Summary of elastic constant C44, minimum optical phonon frequency, lattice parameter a and maximum zone-centre phonon frequency without LO shift in crystals of the Cu3Au type that contain silver

Below are elastic constant C44, minimum optical phonon frequency, lattice parameter a and maximum zone-centre phonon frequency without LO shift of 13 crystals of the Cu3Au type that contain silver, all computed with PET-OMAD-S using UPET 0.3.1.

```
crystal  C44 (GPa)  min. optical phonon at Γ (cm⁻¹)  a (Å)  max. phonon at Γ, no LO shift (cm⁻¹)
V3Ag          70.8                              132   3.82                                279.40
TaAg3         39.2                               90   4.08                                166.97
Ag3Sn         28.5                               92   4.17                                161.48
Ag3Au         52.9                              104   4.05                                168.95
Ag3Hg         45.8                               95   4.12                                153.80
Al3Ag         37.4                              114   4.03                                274.11
ZnAg3         50.4                              107   3.99                                181.30
MgAg3         49.0                              108   4.08                                228.57
AgPt3         88.9                              123   3.94                                202.55
CuAg3         57.2                              115   3.95                                192.43
InAg3         32.2                               90   4.14                                157.16
AgMo3        129.6                              134   3.95                                236.90
Ag3Bi         25.2                               71   4.28                                126.21
```

With 4.28 Å, Ag3Bi tops the table in lattice parameter a. At the bottom is V3Ag, with 3.82 Å. Where the minimum optical phonon frequency is higher, the lattice parameter a is usually smaller. An exception: Ag3Sn has the higher minimum optical phonon frequency (92 cm⁻¹ against 90 cm⁻¹ for TaAg3) but a larger lattice parameter a (4.17 Å against 4.08 Å).